## Calculated Young's modulus, longitudinal speed of sound and transverse speed of sound of crystals with the rock-salt structure

Here we compare 10 crystals with the rock-salt structure in terms of their Young's modulus, longitudinal speed of sound and transverse speed of sound. The values were computed with WC, using Quantum ESPRESSO 7.5.

<table>
<tr><th>crystal</th><th>Young's modulus (GPa)</th><th>longitudinal speed of sound (km/s)</th><th>transverse speed of sound (km/s)</th></tr>
<tr><td>TaC</td><td>550.15</td><td>6.625</td><td>3.919</td></tr>
<tr><td>GeSe</td><td>119.64</td><td>4.798</td><td>2.915</td></tr>
<tr><td>YSb</td><td>96.08</td><td>4.383</td><td>2.501</td></tr>
<tr><td>VC</td><td>551.19</td><td>10.267</td><td>6.162</td></tr>
<tr><td>InN</td><td>260.35</td><td>6.090</td><td>3.489</td></tr>
<tr><td>YN</td><td>305.84</td><td>7.570</td><td>4.625</td></tr>
<tr><td>InAs</td><td>77.56</td><td>4.002</td><td>2.055</td></tr>
<tr><td>YP</td><td>152.47</td><td>6.225</td><td>3.709</td></tr>
<tr><td>PbSe</td><td>76.86</td><td>3.373</td><td>1.905</td></tr>
<tr><td>CsCl</td><td>16.93</td><td>2.582</td><td>1.387</td></tr>
</table>

The Young's modulus is highest for VC (551.19 GPa) and lowest for CsCl (16.93 GPa). As a rule, crystals with a higher longitudinal speed of sound also tend to have a higher Young's modulus, though the tendency is not strict. The tendency breaks down for YN and TaC: YN has the higher longitudinal speed of sound of the two (7.570 km/s against 6.625 km/s), yet its Young's modulus (305.84 GPa) is lower than that of TaC (550.15 GPa).